Here we have 7 selenium-doped crystals. Their substitution energy and gap between filled and empty levels were computed with r2SCAN+rVV10, using VASP 6.6.1.

| crystal | crystal structure | defect | substitution energy (eV) | gap between filled and empty levels (eV) |
|---|---|---|---|---|
| Sb2S3 | Pnma | Se-doped, cell of 40 atoms | 2.220 | 0.0 |
| Sn2Sb2Te4S | P-3m1 | Se-doped, cell of 36 atoms | −0.267 | 0.2 |
| SnSb2Te4 | R-3m | Se-doped, cell of 28 atoms | −0.113 | 0.4 |
| GeBiSbTe4 | R3m | Se-doped, cell of 28 atoms | −0.212 | 0.6 |
| WMoTe4 | P-6m2 | Se-doped, cell of 24 atoms | −0.581 | 0.9 |
| HfPtSn2S8 | P3m1 | Se-doped, cell of 36 atoms | 0.291 | 1.0 |
| SnS2 | CdI2 type | Se-doped, cell of 27 atoms | 2.566 | 1.7 |

The substitution energy and the gap between filled and empty levels appear to vary independently across this table. A note on conventions: the defects are neutral, and atoms are exchanged with the pure elements.